# Films that contain zinc: minimum direct gap, ionisation energy and electron affinity

This table shows the minimum direct gap, ionisation energy and electron affinity of 10 films that contain zinc. None of the values is measured: all were calculated in GPAW 26.7.0 with PBE0@PBE. These calculations start from structures that had been relaxed with PBE, not with the method used for the values themselves.

| crystal | crystal structure | film | minimum direct gap (eV) | ionisation energy (eV) | electron affinity (eV) |
|---|---|---|---|---|---|
| LiZnP(110) | half-Heusler | 6.1 Å | 2.776 | 5.19 | 2.948 |
| ZnCdTe2(11-20) | R3m | 4.5 Å | 3.552 | 6.30 | 2.753 |
| ZnCdSe2(11-20) | P3m1 | 8.4 Å | 3.237 | 6.86 | 3.624 |
| MgZnSeS(11-20) | P3m1 | 6.0 Å | 4.394 | 7.19 | 2.815 |
| Zn3Se2O(10-10) | – | 10 Å, O at the surface | 2.635 | 6.60 | 3.963 |
| Li3Zn2SbO6(010) | C2/m | 9.2 Å | 4.851 | 7.53 | 2.712 |
| Li2ZnCdP2(11-20) | R3m | 6.3 Å | 2.303 | 5.16 | 2.957 |
| MgZnO2(11-20) | P3m1 | 9.9 Å | 4.508 | 7.66 | 3.151 |
| ZnS(10-10) | wurtzite | 16.7 Å | 4.029 | 7.23 | 3.203 |
| Zn3SO2(110) | Cmc2_1 | 15.5 Å | 3.672 | 7.92 | 4.252 |

Among the crystals in the table, Li3Zn2SbO6(010) has the largest minimum direct gap (4.851 eV), and Li2ZnCdP2(11-20) has the smallest minimum direct gap (2.303 eV). If we compare the minimum direct gap with the ionisation energy, we see a general tendency for a larger minimum direct gap to come with a higher ionisation energy. We should not read too much into this tendency. For MgZnSeS(11-20) the minimum direct gap is 4.394 eV and for Zn3SO2(110) it is 3.672 eV, so MgZnSeS(11-20) has the larger minimum direct gap. Its ionisation energy, however, is lower, at 7.19 eV against 7.92 eV.